# Crystals that contain indium compared by mean nearest-neighbour distance and density

This memo covers 18 crystals that contain indium. Their mean nearest-neighbour distance and density come from SevenNet-0+D3(BJ) calculations run in SevenNet 0.13.0 and are given in the table that follows.

| crystal | structure | mean nearest-neighbour distance (Å) | density (g/cm³) |
|---|---|---|---|
| Sr2In2O5 | Ima2 | 2.18 | 5.65 |
| In2SbAs | Pmm2 | 2.72 | 5.59 |
| La2AlInO6 | R-3 | 2.04 | 6.84 |
| InAlSb2 | R3m | 2.71 | 5.00 |
| InS | R3m | 2.53 | 4.69 |
| Cs2InAgI6 | Fm-3m | 3.19 | 5.05 |
| AlGaIn2As4 | R3m | 2.52 | 5.09 |
| Ba3In2O6 | I4/mmm | 2.27 | 6.29 |
| InAs | zinc blende | 2.64 | 5.54 |
| La2InFeO6 | R-3 | 2.11 | 6.83 |
| InBrO | Fddd | 2.36 | 6.53 |
| InTe | P6_3/mmc | 2.83 | 5.66 |
| Ga2In2SbAs2P | C2 | 2.48 | 5.34 |
| InCuP2Se6 | P-31c | 2.32 | 5.28 |
| Ga2InAs3 | Imm2 | 2.49 | 5.38 |
| La2ScInO6 | R-3 | 2.15 | 6.46 |
| ScGaIn2O6 | R3 | 2.04 | 6.14 |
| GaInAs2 | P-4m2 | 2.52 | 5.42 |

In most rows, a higher density is paired with a smaller mean nearest-neighbour distance. Treat this as a tendency, not a rule. A counterexample: InTe (density 5.66 g/cm³, mean nearest-neighbour distance 2.83 Å) and InCuP2Se6 (density 5.28 g/cm³, mean nearest-neighbour distance 2.32 Å). The density of InTe is higher, yet its mean nearest-neighbour distance is larger.